### Maximum zone-centre phonon frequency without LO shift and bulk modulus of crystals of space group Cm, as calculated

What you see in the table are the maximum zone-centre phonon frequency without LO shift and bulk modulus of 12 crystals of space group Cm, calculated with Stillinger-Weber using LAMMPS.

```
crystal,"max. phonon at Γ, no LO shift (cm⁻¹)",bulk modulus (GPa)
Zn7HgSe2S6,460.04,83
Zn2Cd2SeS3,431.95,68
Zn5HgTe5S,397.98,63
ZnHg3Se2S2,395.31,64
Cd10Se9S,351.45,54
Zn3CdHg2Se6,322.22,61
Zn5Te3Se2,314.66,72
Zn5HgTe6,275.07,52
ZnHg3Te4,253.95,45
ZnCdHg4Te6,248.37,44
Cd6HgTe6Se,230.82,44
Cd3Hg3Te5Se,201.11,44
```

The bulk modulus and the maximum zone-centre phonon frequency without LO shift mostly go up together here. Where the bulk modulus is higher, the maximum zone-centre phonon frequency without LO shift is usually higher too. Not every pair fits. For Zn5Te3Se2 the bulk modulus is 72 GPa and for Zn5HgTe5S it is 63 GPa, so Zn5Te3Se2 is ahead there. Its maximum zone-centre phonon frequency without LO shift, however, is lower: 314.66 cm⁻¹ for Zn5Te3Se2, 397.98 cm⁻¹ for Zn5HgTe5S. Whether all of these crystals can be made is not something these calculations show. Some exist only on paper.